## The energy above the bulk and layer spacing of sheets that contain hydrogen

In the following table you will find 8 sheets that contain hydrogen together with their energy above the bulk and layer spacing. All of these numbers were calculated with r2SCAN+rVV10 in VASP 6.6.1.

```
crystal      form  energy above the bulk (J/m²)  layer spacing (Å)
SnPHO3   2 layers                          0.37             6.0830
GeH      2 layers                          0.18             5.0163
SiH      4 layers                          0.18             4.9835
MgH2O2   4 layers                          0.62             4.6122
CdH2O2   3 layers                          0.63             4.5858
CoH2O2   2 layers                          0.72             4.5495
FeH2O2   2 layers                          0.72             4.4695
NiH2O2   3 layers                          0.72             4.4651
```

The layer spacing ranges from 4.4651 Å for NiH2O2 to 6.0830 Å for SnPHO3. A larger layer spacing usually goes with a lower energy above the bulk here. SnPHO3 and SiH go against this: with 6.0830 Å against 4.9835 Å, SnPHO3 has the larger layer spacing, while its energy above the bulk (0.37 J/m²) is higher than that of SiH (0.18 J/m²).